## Table of formation energy and mean nearest-neighbour distance for crystals that contain hafnium

Here we look at 14 crystals that contain hafnium. The table shows their formation energy and mean nearest-neighbour distance. We calculated these values with MACE-MPA-0, using MACE. The column with the mean atomic mass needs no calculation. You can get it from the formula alone.

| crystal | structure | formation energy (eV/atom) | mean atomic mass (u) | mean nearest-neighbour distance (Å) |
|---|---|---|---|---|
| Zr4Hf3Ge | Pmm2 | -0.1177 | 121.6 | 3.01 |
| HfTaSi | Ima2 | -0.6356 | 129.2 | 2.67 |
| HfNbCN | P4/mmm | -1.2027 | 74.4 | 2.26 |
| ZrHf4N5 | Immm | -1.8046 | 87.5 | 2.25 |
| CaHfSnPbO6 | F-43m | -2.4792 | 64.0 | 2.22 |
| HfTiNb2C4 | C2/m | -0.7713 | 57.5 | 2.22 |
| ZrHfWN3 | P3m1 | -1.1898 | 82.6 | 2.22 |
| Hf3TiC2N2 | P4mm | -1.4181 | 79.4 | 2.19 |
| Sr4ZrHf2TiO12 | P4/m | -3.4369 | 51.9 | 2.16 |
| HfTi2Nb3N6 | C2/m | -1.3968 | 53.1 | 2.13 |
| Sr3HfGeO7 | I4mm | -2.9408 | 52.2 | 2.12 |
| SrHfAl2O6 | P-3m1 | -3.1165 | 41.6 | 1.93 |
| HfTiSn2O8 | P3m1 | -2.3807 | 49.3 | 1.88 |
| Hf2SiGeO8 | Fmm2 | -2.8604 | 48.8 | 1.76 |

There is a tendency in the table. Crystals with a higher mean atomic mass generally show a higher formation energy. It holds for most crystals, but not necessarily for all. Be careful with this trend. For ZrHf4N5, the mean atomic mass is 87.5 u and the formation energy is -1.8046 eV/atom. For HfTiNb2C4, the mean atomic mass is 57.5 u and the formation energy is -0.7713 eV/atom. Here the higher mean atomic mass comes with a formation energy that is lower. Compare HfTi2Nb3N6 and Sr3HfGeO7. Their mean atomic mass is almost the same, 53.1 u and 52.2 u. Their formation energy is clearly different, -1.3968 eV/atom and -2.9408 eV/atom.